# Films that contain sulfur: electron affinity and band gap

Here we have 13 films that contain sulfur, and the table gives their electron affinity and band gap as we calculate them with PBE in SIESTA. We take the crystal structures as relaxed beforehand with r2SCAN, and compute everything here on top of them.

| crystal | crystal structure | film | electron affinity (eV) | band gap (eV) |
|---|---|---|---|---|
| ZnHg2TeS2(100) | Imm2 | 4.3 Å | 3.470 | 2.049 |
| BiS2(001) | C2/m | 4.4 Å | 3.958 | 1.506 |
| Cd2HgSeS2(010) | Cm | 6.2 Å | 4.062 | 1.606 |
| NaLuS2(11-20) | R-3m | 3.9 Å | 2.356 | 3.128 |
| Zn2SeS(11-20) | P3m1 | 7.8 Å | 3.123 | 2.777 |
| KYS2(11-20) | R-3m | 4.1 Å | 1.860 | 3.133 |
| CuSbS2(100) | Pnma | 6.0 Å | 4.751 | 0.271 |
| BaSnS2(010) | P2_1/c | 12.5 Å | 1.605 | 1.978 |
| ZnCdSeS(11-20) | R3m | 4.0 Å | 3.441 | 2.587 |
| Cs2S3(100) | Cmc2_1 | 7.6 Å | 2.031 | 1.812 |
| Zn5TeSe2S2(100) | Imm2 | 6.0 Å | 3.237 | 1.821 |
| InCuSeS(010) | Cc | 8.0 Å | 4.082 | 0.886 |
| BaTeS2(100) | P-42_1m | 14.4 Å | 3.991 | 1.212 |

Electron affinity and band gap tend to pull in opposite directions here: a larger electron affinity usually comes with a smaller band gap. Compare ZnCdSeS(11-20) with Cs2S3(100). With 3.441 eV against 2.031 eV, ZnCdSeS(11-20) has the larger electron affinity, yet its band gap of 2.587 eV comes out larger than the 1.812 eV we find for Cs2S3(100).

The same thing happens with NaLuS2(11-20) and BaSnS2(010). Going from BaSnS2(010) to NaLuS2(11-20), the electron affinity rises from 1.605 eV to 2.356 eV, and still the band gap of NaLuS2(11-20), at 3.128 eV, is larger than the 1.978 eV of BaSnS2(010). Of all these crystals, CuSbS2(100) shows the smallest band gap at 0.271 eV, while KYS2(11-20) reaches 3.133 eV, the largest band gap here.